11 manganese-doped crystals that contain nitrogen are listed below with their distance to the site's neighbours, gap between filled and empty levels, maximum atomic spin moment and change in volume per atom. All values were calculated with r2SCAN in the unnamed code.

```
crystal	crystal structure	defect	mean distance to neighbours (Å)	gap between filled and empty levels (eV)	max. spin moment of an atom (μB)	change in volume (%)
Si2N2O	Cmc2_1	Mn-doped, cell of 40 atoms	1.824	0.9	2.5	0.860
Si3N4	P31c	Mn-doped, cell of 56 atoms	1.856	0.7	2.5	0.772
GaN	zinc blende	Mn-doped, cell of 32 atoms	1.981	0.0	3.5	0.384
AlN	wurtzite	Mn-doped, cell of 72 atoms	1.966	0.5	3.3	0.365
MgSiN2	Pna2_1	Mn-doped, cell of 32 atoms	2.115	3.2	4.1	0.299
YGa2N3	P3m1	Mn-doped, cell of 24 atoms	2.019	0.0	3.3	0.290
Mg2PN3	Cmc2_1	Mn-doped, cell of 48 atoms	2.124	2.9	4.1	0.264
Ge3N4	P6_3/m	Mn-doped, cell of 42 atoms	1.850	0.3	2.5	0.172
Sc3InN4	Pmm2	Mn-doped, +2% biaxial strain in the (001) plane, cell of 32 atoms	2.130	0.8	3.4	-0.616
YSc3AlN5	Cm	Mn-doped, cell of 30 atoms	2.213	0.2	3.4	-0.777
InN	wurtzite	Mn-doped, cell of 36 atoms	1.998	0.0	3.4	-1.388
```

The largest distance to the site's neighbours belongs to Mn-doped YSc3AlN5, at 2.213 Å. The smallest distance to the site's neighbours belongs to Mn-doped Si2N2O, at 1.824 Å. A larger distance to the site's neighbours mostly goes with a larger maximum atomic spin moment in this table. Mn-doped YSc3AlN5 has a larger distance to the site's neighbours than Mn-doped MgSiN2 (2.213 Å against 2.115 Å). Its maximum atomic spin moment is nevertheless smaller: 3.4 μB against 4.1 μB.